### Table of density, band gap and volume per atom for crystals of space group Immm that contain oxygen

Listed below are the calculated density, band gap and volume per atom of 9 crystals of space group Immm that contain oxygen. The calculations were done with r2SCAN+rVV10 in VASP.

\begin{tabular}{lrrr}
\hline
crystal & density (g/cm³) & band gap (eV) & volume per atom (Å³) \\
\hline
SiGeSn2O8 & 6.30 & 2.3 & 10.23 \\
SiGe3O8 & 5.77 & 3.1 & 8.97 \\
SiGe2SnO8 & 6.05 & 2.8 & 9.61 \\
Hf2SiSnO8 & 7.89 & 2.8 & 11.08 \\
Ag2PdO2 & 8.77 & 0.3 & 13.41 \\
Li2PdO2 & 4.95 & 1.6 & 10.23 \\
Hf2GeSnO8 & 8.13 & 2.7 & 11.51 \\
CuBiO2 & 7.80 & 0.8 & 16.22 \\
SiSnPb2O8 & 8.05 & 0.4 & 11.85 \\
\hline
\end{tabular}

The density is highest for Ag2PdO2 (8.77 g/cm³) and lowest for Li2PdO2 (4.95 g/cm³). In most cases, a higher density goes together with a larger volume per atom.

A comparison of Hf2GeSnO8 with CuBiO2 runs against this tendency: Hf2GeSnO8 has a higher density (8.13 g/cm³ against 7.80 g/cm³), and yet its volume per atom, 11.51 Å³, is smaller than the 16.22 Å³ of CuBiO2. For every crystal here, density = 1.6605 × (mean atomic mass in u) / (volume per atom in Å³), which gives the value in g/cm³. The density hardly distinguishes Hf2SiSnO8 (7.89 g/cm³) from CuBiO2 (7.80 g/cm³), but the volume per atom does: 11.08 Å³ against 16.22 Å³.